Crystals of space group P3m1 that contain nitrogen: calculated lattice parameters a

For 8 crystals of space group P3m1 that contain nitrogen, the table shows the lattice parameters a. These were obtained from r2SCAN+D3(BJ) calculations in VASP 6.6.1. Unlike the other columns, the mean atomic mass comes from the formula alone.

<table>
<tr><th>crystal</th><th>mean atomic mass (u)</th><th>a (Å)</th></tr>
<tr><td>ScB5N6</td><td>15</td><td>2.56</td></tr>
<tr><td>GaB5PN5</td><td>19</td><td>2.60</td></tr>
<tr><td>InB5PN5</td><td>22</td><td>2.64</td></tr>
<tr><td>Sc3B5N8</td><td>19</td><td>2.67</td></tr>
<tr><td>InB2AsN2</td><td>40</td><td>2.69</td></tr>
<tr><td>In2B2PN3</td><td>41</td><td>2.70</td></tr>
<tr><td>B5Sb3N8</td><td>33</td><td>2.75</td></tr>
<tr><td>InB2SbN2</td><td>48</td><td>2.79</td></tr>
</table>

The table shows a link between the two properties. A larger lattice parameter a mostly comes with a higher mean atomic mass. Sc3B5N8 does not fit the pattern when set beside InB5PN5. Its lattice parameter a is larger (2.67 Å against 2.64 Å). Its mean atomic mass is lower (19 u against 22 u). Of all crystals in the table, InB2SbN2 has the largest lattice parameter a, at 2.79 Å. The smallest lattice parameter a belongs to ScB5N6, at 2.56 Å.